Crystals that contain oxygen: volume per atom and band gap

We calculated the volume per atom and band gap of 12 crystals that contain oxygen. The method was LDA, and the program was GPAW.

| crystal | structure | volume per atom (Å³) | band gap (eV) |
|---|---|---|---|
| CO2 | P4_12_12 | 7.3 | 6.476 |
| Sr2HfGeO6 | Fm-3m | 12.0 | 4.742 |
| Ca2TaGaO6 | I4/m | 11.2 | 4.396 |
| ZrHfPb2O6 | P4/mmm | 13.7 | 2.333 |
| NaNbO3 | P4mm | 11.9 | 1.760 |
| NbAlPb2O6 | Amm2 | 11.8 | 1.655 |
| Sr2ScTaO6 | P4/mmm | 12.8 | 1.310 |
| GaInO3 | R3m | 11.7 | 0.549 |
| CuO | P4_2/mmc | 10.4 | 0.000 |
| CaCeCuO4 | Aem2 | 11.9 | 0.000 |
| Ba2TaRuO6 | P4/mmm | 12.8 | 0.000 |
| Sr2FeCoO6 | Fm-3m | 10.4 | 0.000 |

Knowing the volume per atom of a crystal in this table does not help predict its band gap. In volume per atom, Sr2HfGeO6 and NaNbO3 are almost the same, with 12.0 Å³ and 11.9 Å³. In band gap, they differ markedly, with 4.742 eV and 1.760 eV.